The table lists the maximum shift of a host atom, outward shift of the neighbours and defect formation energy of 13 oxygen vacancies, calculated with MACE-MPA-0+D3(BJ) in MACE 0.3.16.

```
crystal    crystal structure                                                          defect  max. shift of a host atom (Å)  mean outward shift of neighbours (Å)  defect formation energy (eV)
HfSiSn2O8               Cmm2                       O vacancy (site 1 of 4), cell of 23 atoms                           0.57                                -0.110                         4.929
CaZn5O6                 P3m1                       O vacancy (site 2 of 6), cell of 35 atoms                           0.40                                -0.222                         4.463
HfO2                P4_2/mnm                                     O vacancy, cell of 23 atoms                           0.19                                 0.143                         0.849
SiSn3O8                  R-3                      O vacancy (next to 3 Sn), cell of 23 atoms                           0.36                                -0.054                         3.524
SiGeO4                  Cmmm             O vacancy (next to 2 Ge and 1 Si), cell of 23 atoms                           0.16                                -0.053                         5.434
LaYAl2O6                 R32                       O vacancy (5-fold site), cell of 39 atoms                           0.36                                 0.078                         6.697
TaAlPb2O6               Pmm2                       O vacancy (site 4 of 5), cell of 39 atoms                           0.11                                 0.114                         5.472
SnSiO4                    P2                       O vacancy (site 4 of 6), cell of 35 atoms                           0.43                                -0.307                         2.720
MgZn2CdO4               P3m1                       O vacancy (site 3 of 8), cell of 47 atoms                           0.39                                -0.208                         4.421
YNbO4                   C2/c                       O vacancy (3-fold site), cell of 23 atoms                           0.17                                 0.169                         5.893
PbGeO3      cubic perovskite                                     O vacancy, cell of 39 atoms                           0.27                                 0.063                         3.166
SiGe2SnO8               Cmm2  O vacancy (next to 1 Ge, 1 O, 1 Si and 1 Sn), cell of 23 atoms                           0.82                                -0.226                         4.008
Sr2HfO4             P4_2/ncm                       O vacancy (site 3 of 3), cell of 27 atoms                           0.10                                -0.017                         6.997
```

The O vacancy in YNbO4 shows the largest outward shift of the neighbours in the table (0.169 Å), while the O vacancy in SnSiO4 shows the smallest outward shift of the neighbours (-0.307 Å). Crystals with a larger outward shift of the neighbours generally have a smaller maximum shift of a host atom. The O vacancy in HfO2 has a larger outward shift of the neighbours than the O vacancy in Sr2HfO4 (0.143 Å against -0.017 Å), yet its maximum shift of a host atom is larger, at 0.19 Å against 0.10 Å. A close match in outward shift of the neighbours between the O vacancy in CaZn5O6 (-0.222 Å) and the O vacancy in SiGe2SnO8 (-0.226 Å) does not extend to the maximum shift of a host atom, which is 0.40 Å and 0.82 Å respectively. Of the entries, 4 contain tin. Their outward shift of the neighbours averages -0.174 Å, against 0.007 Å for the others. Each defect is neutral, and its energy is calculated for atoms exchanged with the pure elements.